Volume per atom and Fermi velocity of crystals of space group R3m: calculated values

The volume per atom and Fermi velocity of 14 crystals of space group R3m have been calculated with PBE, using VASP. The results are collected in the following table.

```
crystal   volume per atom (Å³)  mean Fermi velocity (×10⁵ m/s)
NbWCN                   10.913                             6.1
VSiC2                   11.064                             2.6
WMoN                    12.189                             3.9
TiMoC                   12.803                             2.6
CdCoO2                  14.243                             1.4
ZrAlSiC                 14.734                             4.6
NiAg2Ru                 15.024                             3.3
ZrTaSiC                 15.117                             4.1
NbSiGeC                 17.072                             4.5
Co2PBr                  17.927                             3.2
NiAgAsBr                20.255                             3.3
In2Au                   25.187                            10.6
AuSnTeSe                25.580                             7.7
SrEuTeSe                33.033                             1.3
```

No clear relation between the volume per atom and the Fermi velocity is seen in this table. The 6 crystals that contain carbon have a mean volume per atom of 13.617 Å³. For the others, the mean is 20.430 Å³.